### Computed band gap and ionisation energy of films with (110) faces

The table below lists the band gap and ionisation energy of 19 films with (110) faces, all calculated with HSE06@PBE in GPAW 26.7.0. The crystal structures used here had previously been relaxed with PBEsol.

```
crystal,crystal structure,film,band gap (eV),ionisation energy (eV)
LiAlF4(110),P-43m,8.8 Å,8.9,11.488
LuNbO4(110),I4_1/amd,10.1 Å,5.8,8.727
CsCl(110),CsCl type,8.6 Å,5.6,6.402
MgTa2O6(110),Pmn2_1,8.9 Å,4.9,9.514
LiI(110),rock salt,8.4 Å,4.6,6.453
CsBrF(110),I4/mmm,12.1 Å,3.9,6.599
MgO(110),rock salt,10.4 Å,3.7,5.976
Ba2LiReO6(110),Fm-3m,11.4 Å,3.3,6.709
Ge2N2O(110),Cmc2_1,4.9 Å,3.2,7.521
RbH(110),rock salt,8.4 Å,3.1,3.861
C(110),diamond,"7.5 Å, H-capped",2.9,3.764
Si(110),diamond,"3.8 Å, H-capped",2.9,5.517
BeSe(110),zinc blende,5.4 Å,2.6,6.621
AgCl(110),rock salt,21.2 Å,2.4,6.572
Cd2TeSe(110),–,"9 Å, Te at the surface",2.0,5.651
Si3Ge(110),Pmn2_1,"10.4 Å, H-capped",1.9,5.279
GaAlN2(110),P4/mmm,10.4 Å,1.8,5.097
AlAs(110),zinc blende,14.1 Å,1.5,5.737
GaSb(110),zinc blende,13.0 Å,0.9,4.726
```

Among the crystals listed, LiAlF4(110) has the largest band gap, at 8.9 eV, while GaSb(110) has the smallest, at 0.9 eV. A higher ionisation energy usually goes with a larger band gap in this table. AlAs(110) and C(110) run counter to this tendency. AlAs(110) has the higher ionisation energy of the two, 5.737 eV against 3.764 eV, but a smaller band gap, 1.5 eV against 2.9 eV. Another exception concerns Ge2N2O(110) and CsCl(110). Although the ionisation energy of Ge2N2O(110) (7.521 eV) is higher than that of CsCl(110) (6.402 eV), the band gap of Ge2N2O(110) (3.2 eV) is smaller than that of CsCl(110) (5.6 eV). Splitting the table by whether the crystals contain lithium gives mean band gaps of 5.6 eV for those 3 and 3.1 eV for the rest.